Each of the 10 hydrogen interstitials in crystals that contain selenium below appears with its density of states near the Fermi level and defect formation energy. The values come from calculations with PBE+D3(BJ) in GPAW.

```
crystal,crystal structure,defect,DOS within 0.4 eV of the Fermi level (states/eV per atom),defect formation energy (eV)
ZrHfTe2Se2,P3m1,"H interstitial, cell of 25 atoms",0.269,0.659
TaWMo2Se8,P-6m2,"H interstitial, cell of 37 atoms",0.303,0.835
TiSe2,CdI2 type,"H interstitial, cell of 28 atoms",0.346,0.736
HfTaSeS3,P3m1,"H interstitial, cell of 25 atoms",0.318,0.321
NbWSeS3,P3m1,"H interstitial, cell of 25 atoms",0.289,-0.479
TaMoSe3S,P3m1,"H interstitial, cell of 25 atoms",0.266,-0.757
PtSe2,CdI2 type,"H interstitial, +1.5% biaxial strain in the (0001) plane, cell of 28 atoms",0.282,0.747
Hf2Te2SeS,P3m1,"H interstitial, cell of 25 atoms",0.225,0.759
Pt2TeSe2S,Pm,"H interstitial, cell of 25 atoms",0.322,0.652
PtSeS,P-3m1,"H interstitial, cell of 25 atoms",0.241,0.663
```

Of all entries, the H interstitial in TaWMo2Se8 shows the highest defect formation energy (0.835 eV), while the H interstitial in TaMoSe3S shows the lowest (-0.757 eV). Knowing the defect formation energy of a crystal here tells little about its density of states near the Fermi level. The calculations treat the defects as neutral and take the pure elements as the source and sink of exchanged atoms.